Using GPAW with RPBE, we calculated the densities of states near the Fermi level of 15 crystals that contain niobium, and the results are collected in the table. Structures used here were relaxed beforehand with PBE. Mean atomic mass is not a calculated result but follows from the chemical formula.

```
crystal	mean atomic mass (u)	DOS within 0.2 eV of the Fermi level (states/eV per atom)
TiNbAl3Cu3 (P-4m2)	51.5	0.968
NbCo3 (P6_3/mmc)	67.4	0.966
TaNbP2 (P-6m2)	84.0	0.606
TiNbO4 (Cmmm)	34.1	0.604
Nb2Se3 (P2_1/m)	84.5	0.495
TaNbS5 (I4mm)	62.0	0.453
NbSiC2 (P6_3mc)	36.3	0.423
NbCrN (P4/nmm)	53.0	0.395
NbSi2 (P6_222)	49.7	0.391
TaNbC2 (R-3m)	74.5	0.349
NbSi2O6 (C222)	27.2	0.347
NbMoSi4 (Cmmm)	50.2	0.291
TaNbN2 (P-6m2)	75.5	0.193
TaNbAsP (P3m1)	94.9	0.192
Sr2NbSnO6 (C2/m)	48.3	0.183
```

Sorted by mean atomic mass, the crystals fall in no recognizable order of density of states near the Fermi level.